Using VASP at the PBE level, the bulk modulus, Poisson's ratio and band gap were computed for 8 crystals that contain magnesium, and the table below reports them.

```
crystal              bulk modulus (GPa)  Poisson's ratio  band gap (eV)
MgSn3Se4 (Pm-3m)                   50.1             0.26           0.00
MgZn3Se4 (Pm-3m)                   67.5             0.28           0.00
Li2MgHg (P4/mmm)                   30.7             0.27           0.00
La2MgZn (P4/mmm)                   39.0             0.26           0.00
MgTi (CsCl type)                   71.8             0.30           0.00
CaMg2Bi2 (P-3m1)                   35.3             0.24           0.40
Mg3Sn2PbSe6 (C2/m)                 54.1             0.28           0.55
MgZnCd2Se2S2 (Fmm2)                52.6             0.34           1.26
```

Comparing the columns shows that a higher bulk modulus mostly accompanies a higher Poisson's ratio, even if the pattern has exceptions. A counterexample appears with MgZnCd2Se2S2 and MgZn3Se4: with 0.34 against 0.28, MgZnCd2Se2S2 has the higher Poisson's ratio, and still its bulk modulus is lower, at 52.6 GPa compared with 67.5 GPa. Among all entries, MgZnCd2Se2S2 shows the highest Poisson's ratio and CaMg2Bi2 the lowest Poisson's ratio, with values of 0.34 and 0.24 respectively.